Results: density of states near the Fermi level and work function for films that contain silver

Below are the density of states near the Fermi level and work function for 9 films that contain silver. All values are my own calculations, done with LDA in GPAW. The geometries come from an earlier relaxation with r2SCAN.

```
crystal,crystal structure,film,DOS within 0.2 eV of the Fermi level (states/eV per atom),work function (eV)
Ti2Ag2SiGe(100),Pmn2_1,3.8 Å,0.839,4.431
Ag2O(11-20),CdI2 type,7.7 Å,0.834,5.517
BaAg2Ge2(100),I4/mmm,9.1 Å,0.431,3.921
InAgSn(11-20),P3m1,8.7 Å,0.366,4.418
AgAu(11-20),WC type,8.6 Å,0.361,4.986
LiAg(110),CsCl type,6.7 Å,0.296,3.796
Ag5Au4(110),I4/mmm,12.2 Å,0.296,5.077
Al3Cu2Ag(110),P2/m,9.5 Å,0.252,4.518
Ag2F(11-20),CdI2 type,7.4 Å,0.141,4.798
```

Set side by side, the work functions and densities of states near the Fermi level of these crystals show no clear pattern.